# Computed density and volume per atom for crystals of three elements

The values below are calculated with PBE in VASP and cover the density and volume per atom of 8 crystals of three elements. The mean atomic mass follows from the formula alone and is not a result of the calculations. PBE usually gives volumes slightly larger than measured, and hence densities slightly too low.

| crystal | density (g/cm³) | volume per atom (Å³) | mean atomic mass (u) |
|---|---|---|---|
| SrSiSn (P4/nmm) | 4.4 | 29.74 | 78.14 |
| WH3Cl4 (R3m) | 2.8 | 24.48 | 41.08 |
| TaAu2Mo2 (P-3m1) | 13.4 | 19.01 | 153.36 |
| Li4BeP2 (P6/mmm) | 1.7 | 13.96 | 14.10 |
| Zr2AlN3 (P3m1) | 5.0 | 13.87 | 41.91 |
| HfTaN3 (R3c) | 10.9 | 12.18 | 80.29 |
| HfAl2N3 (P3m1) | 6.3 | 12.07 | 45.75 |
| Li4TaO (Cmmm) | 5.2 | 11.99 | 37.45 |

The mean atomic mass mostly increases along with the density: a higher density usually comes with a higher mean atomic mass. Li4TaO departs from this trend: its density is higher than that of SrSiSn (5.2 g/cm³ against 4.4 g/cm³), yet its mean atomic mass is lower (37.45 u against 78.14 u). Li4TaO has the lighter atoms, yet SrSiSn has the lower density. This follows from the volumes per atom, 29.74 Å³ for SrSiSn and 11.99 Å³ for Li4TaO: dividing mass by volume per atom gives the lower density for SrSiSn. Of all crystals listed, TaAu2Mo2 shows the highest density, at 13.4 g/cm³, while Li4BeP2 shows the lowest, at 1.7 g/cm³.